**Comparing density, volume per atom and formation energy across crystals of four elements**

The table lists the density, volume per atom and formation energy of 14 crystals of four elements. We calculate all values with PBE in VASP 6.6.1. Volumes from PBE usually come out slightly larger than measured ones, which makes the densities slightly too low.

```
crystal             density (g/cm³)  volume per atom (Å³)  formation energy (eV/atom)
SrMg2FeH8 (P-3m1)              2.90                   9.6                      −0.379
CrFeCN (P-6m2)                 5.73                   9.7                       0.069
Mg8ZnCdO10 (P2/m)              4.39                  10.1                      −2.386
ZrTi2NbO8 (Imm2)               4.84                  11.7                      −3.004
CoNiMo2Si8 (P2/m)              5.12                  14.4                      −0.204
CoPdRu2Si8 (P4mm)              5.54                  14.8                      −0.307
TaAl6Cu2Mo2 (Cm)               6.64                  15.0                      −0.157
TaAl7CuW2 (Cm)                 7.95                  15.2                      −0.131
TiSiSnO6 (P1)                  3.15                  17.0                      −2.378
Ba2NbBiO6 (Amm2)               6.35                  17.6                      −2.410
ScTaGe2S6 (Fm-3m)              4.08                  22.9                      −0.350
Au3PtSn2Bi2 (P3m1)            12.18                  24.6                      −0.186
In8Sb4AsP3 (P3m1)              5.15                  31.7                      −0.117
Cs2HfI3Cl3 (R3m)               4.01                  42.8                      −1.723
```

At 42.8 Å³, the volume per atom of Cs2HfI3Cl3 is the largest volume per atom in the table. The smallest volume per atom belongs to SrMg2FeH8, with 9.6 Å³. We find no clear connection between the volume per atom and the density of these crystals. The density follows from two numbers: the mean atomic mass and the volume per atom. Mass in u over volume in Å³, times 1.6605, yields g/cm³.